### Results for crystals of space group Pmn2_1 that contain selenium: formation energy, density and band gap

In the table that follows, 14 crystals of space group Pmn2_1 that contain selenium are listed together with their formation energy, density and band gap. These values were not measured but calculated, with PBEsol in GPAW 26.7.0. The mean atomic mass was not a result of the calculations. It followed directly from the formula.

| crystal | formation energy (eV/atom) | mean atomic mass (u) | density (g/cm³) | band gap (eV) |
|---|---|---|---|---|
| Zn2SeS | -0.74 | 60.45 | 4.846 | 1.536 |
| CdPbSe2 | -0.46 | 119.39 | 7.572 | 0.580 |
| OsTeSe | -0.15 | 132.27 | 10.789 | 0.555 |
| LiGaSeS | -0.85 | 46.92 | 3.590 | 0.705 |
| CdSe4S | 0.01 | 76.73 | 3.924 | 0.692 |
| AlCuSe2 | -0.53 | 62.12 | 4.778 | 0.000 |
| Ag3PSe4 | -0.07 | 83.81 | 5.979 | 0.329 |
| Al2SeS | -0.70 | 41.25 | 2.827 | 1.706 |
| GaInSeS | -0.51 | 73.89 | 5.437 | 0.890 |
| Zn2TeSe | -0.51 | 84.33 | 5.615 | 0.826 |
| VSeO | -1.34 | 48.64 | 5.558 | 0.000 |
| Cd2TeSe | -0.46 | 107.85 | 5.815 | 0.375 |
| ZnCu2GeSe2S2 | -0.42 | 60.90 | 5.101 | 0.246 |
| LiBiTeSe | -0.54 | 105.62 | 6.535 | 0.736 |

The highest density in the table was that of OsTeSe, 10.789 g/cm³, and the lowest was that of Al2SeS, 2.827 g/cm³. As a tendency, the mean atomic mass increased along with the density across the table. This did not hold for VSeO and CdSe4S. The density of VSeO was higher (5.558 g/cm³ against 3.924 g/cm³), while its mean atomic mass was lower (48.64 u against 76.73 u). Although the atoms of CdSe4S were heavier on average than those of VSeO, CdSe4S had the lower density. This was because each atom occupied more space, 32.5 Å³ compared with 14.5 Å³, and density is mean atomic mass over volume per atom.